The following 10 crystals of space group Pm-3m that contain oxygen were calculated with r2SCAN in VASP 6.6.1, and the table reports their elastic constant C12 and lattice parameter a.

```
crystal  C12 (GPa)  a (Å)
WO           201.1   4.13
Sr3PbO        23.2   5.18
Ba3GeO        21.6   5.37
Ca3SiO        27.3   4.71
VO           115.5   3.90
Sr3SnO        24.3   5.15
Ca3GeO        26.1   4.72
Ca3SnO        29.8   4.83
Mg3CdO4      106.4   4.39
Na3AgO        21.4   4.59
```

- Of all entries, WO shows the highest elastic constant C12 (201.1 GPa). At the other end stands Na3AgO, with 21.4 GPa.
- A larger lattice parameter a usually goes with a lower elastic constant C12 in this table.
- One departure concerns Sr3SnO and Na3AgO. The lattice parameter a is 5.15 Å for Sr3SnO and 4.59 Å for Na3AgO, while the elastic constant C12 is 24.3 GPa and 21.4 GPa respectively, so the elastic constant C12 of Sr3SnO is higher despite the larger lattice parameter a.